Each row is one of 10 crystals with the rock-salt structure. The columns give volume per atom and density. Every value was calculated with PBEsol+D3(BJ)+ATM, using GPAW.

```
crystal	volume per atom (Å³)	density (g/cm³)
KBr	33.21	3.0
MgSe	19.53	4.4
ZrC	12.44	6.9
NaCl	20.94	2.3
TaN	10.30	15.7
KI	40.27	3.4
TiC	9.73	5.1
HfC	12.09	13.1
AgCl	19.58	6.1
ZrS	16.70	6.1
```

The density and the volume per atom tend to move in opposite directions. Crystals with a higher density mostly have a smaller volume per atom. ZrC and TiC form an exception. ZrC has a higher density (6.9 g/cm³ against 5.1 g/cm³). Its volume per atom is larger all the same (12.44 Å³ against 9.73 Å³). ZrC is denser than TiC. This holds despite its larger volume per atom. The mean atomic mass of ZrC is 51.62 u. For TiC it is 29.94 u. Since density is mean atomic mass divided by volume per atom, this explains the result. One more case is KI against NaCl. For density, KI has 3.4 g/cm³ and NaCl has 2.3 g/cm³. For volume per atom, KI has 40.27 Å³ and NaCl has 20.94 Å³. KI thus combines the higher density with the larger volume per atom. The atoms of KI take up more room than those of NaCl. Yet KI is the denser crystal. Its mean atomic mass is 83.00 u, against 29.22 u. Density is mass over volume per atom. The heavier atoms outweigh the extra volume. The 3 crystals that contain carbon have a mean volume per atom of 11.42 Å³. The others average 22.93 Å³.